Calculated distance to the site's neighbours and change in volume per atom of point defects in crystals that contain germanium

Below are distance to the site's neighbours and change in volume per atom for 9 point defects in crystals that contain germanium, as obtained from calculations with MACE-MPA-0 in MACE.

| crystal | crystal structure | defect | mean distance to neighbours (Å) | change in volume (%) |
|---|---|---|---|---|
| SiGe6Sn5 | P3m1 | 16.7% Sb | 2.807 | 4.4 |
| Si5Ge6Sn | P3m1 | Bi-doped, cell of 48 atoms | 2.672 | 1.4 |
| LaIrGe | I4_1md | Cd-doped, cell of 30 atoms | 2.648 | 1.1 |
| Si5Ge7Sn2 | Imm2 | In-doped, cell of 28 atoms | 2.626 | 2.3 |
| VMo4Si2Ge | I4/mcm | Zn-doped, cell of 32 atoms | 2.625 | -0.2 |
| Si7Ge5 | P3m1 | 5% Al | 2.456 | 0.2 |
| Ge | diamond | Pd-doped, cell of 54 atoms | 2.394 | 0.1 |
| In2Ge2O7 | Fd-3m | Mg-doped, cell of 44 atoms | 2.071 | -0.7 |
| Si3GeC2 | I-4m2 | B-doped, cell of 30 atoms | 1.932 | 0.7 |

Of all entries, SiGe6Sn5 with 16.7% Sb shows the largest distance to the site's neighbours (2.807 Å) and B-doped Si3GeC2 the smallest (1.932 Å). Distance to the site's neighbours and change in volume per atom tend to move together here. Crystals with a larger distance to the site's neighbours mostly show a larger change in volume per atom. Zn-doped VMo4Si2Ge and B-doped Si3GeC2 do not follow this tendency. Zn-doped VMo4Si2Ge has the larger distance to the site's neighbours (2.625 Å against 1.932 Å), but its change in volume per atom is smaller (-0.2 % against 0.7 %). The distance to the site's neighbours of In-doped Si5Ge7Sn2 (2.626 Å) is close to that of Zn-doped VMo4Si2Ge (2.625 Å), while their changes in volume per atom are 2.3 % and -0.2 %.